**Calculated elastic constant C33, shear modulus and elastic constant C44, crystals of space group P3m1 that contain phosphorus**

For 15 crystals of space group P3m1 that contain phosphorus I ran PET-MAD-S 1.6 calculations in UPET 0.3.1. The table gives the resulting elastic constant C33, shear modulus and elastic constant C44. The mean atomic mass is not computed. I derived it from the formula.

| crystal | C33 (GPa) | shear modulus (GPa) | mean atomic mass (u) | C44 (GPa) |
|---|---|---|---|---|
| Al2PN | 275.1 | 67.54 | 24.7 | 61.2 |
| AlB3AsP3 | 334.5 | 93.47 | 28.4 | 74.5 |
| Mg2PBr | 104.3 | 21.84 | 39.9 | 10.2 |
| Al2BSbP2 | 187.3 | 52.52 | 41.4 | 43.6 |
| Al3As2P | 145.0 | 41.79 | 43.6 | 36.8 |
| CaZn2SbP | 100.6 | 30.88 | 64.7 | 24.0 |
| Ga3As2P | 142.0 | 43.08 | 65.0 | 37.9 |
| In6PN5 | 201.3 | 44.11 | 65.8 | 38.8 |
| InBSbP | 195.6 | 41.90 | 69.6 | 27.8 |
| In3P2N | 158.2 | 34.11 | 70.1 | 29.0 |
| TaNbMoP3 | 370.6 | 116.12 | 77.1 | 153.0 |
| K2Sn2SbP | 42.2 | 17.36 | 78.1 | 18.6 |
| In3As2P | 107.0 | 25.65 | 87.5 | 22.3 |
| In4SbAs2P | 108.4 | 24.95 | 95.2 | 21.2 |
| In4Sb2AsP | 101.0 | 23.83 | 101.1 | 20.3 |

TaNbMoP3 has the highest shear modulus in the table, 116.12 GPa. K2Sn2SbP has the lowest, 17.36 GPa. Where the elastic constant C44 is higher, the shear modulus is mostly higher as well. Al3As2P and InBSbP go against this. Al3As2P has the higher elastic constant C44 (36.8 GPa against 27.8 GPa), yet its shear modulus is lower: 41.79 GPa against 41.90 GPa. Mean shear modulus: 63.83 GPa for the 4 crystals that contain aluminium, 38.53 GPa for the rest. Replacing one element by the next in its group gives no steady trend in the shear modulus: Al3As2P 41.79 GPa, Ga3As2P 43.08 GPa, In3As2P 25.65 GPa.